# A table of calculated band gap, electron affinity and ionisation energy for films that contain titanium

Using SIESTA and LDA+U, we determined the band gap, electron affinity and ionisation energy of 10 films that contain titanium. The table summarizes these results. Structural relaxation had been performed beforehand with PBEsol.

| crystal | crystal structure | film | band gap (eV) | electron affinity (eV) | ionisation energy (eV) |
|---|---|---|---|---|---|
| TiO2(10-11) | P3_121 | 3.9 Å | 3.03 | 4.52 | 7.55 |
| MgTiO3(11-20) | R-3 | 10.1 Å | 3.19 | 3.77 | 6.97 |
| ZrTiO4(100) | Pmma | 7.8 Å | 2.79 | 4.06 | 6.85 |
| HfTiO4(001) | P2_1 | 5.1 Å | 3.15 | 1.80 | 4.95 |
| Ti2O3(100) | Pnma | 3.9 Å | 0.48 | 4.09 | 4.57 |
| MgTi2O5(001) | Cmcm | 5.0 Å | 3.07 | 3.00 | 6.07 |
| Sr2ZrTiO6(100) | I4/m | 8.4 Å | 3.26 | 2.84 | 6.10 |
| TiSiO4(010) | Cmmm | 9.5 Å | 0.86 | 6.76 | 7.62 |
| Sr2HfTiO6(100) | I4/m | 5.6 Å | 3.89 | 1.43 | 5.32 |
| TiGeO4(010) | Cmmm | 12.9 Å | 1.58 | 6.33 | 7.91 |

Crystals with a larger electron affinity mostly showed a higher ionisation energy as well. One deviation concerned Ti2O3(100) and Sr2ZrTiO6(100). Although Ti2O3(100) had the larger electron affinity, with 4.09 eV against 2.84 eV, its ionisation energy (4.57 eV) was lower than that of Sr2ZrTiO6(100) (6.10 eV).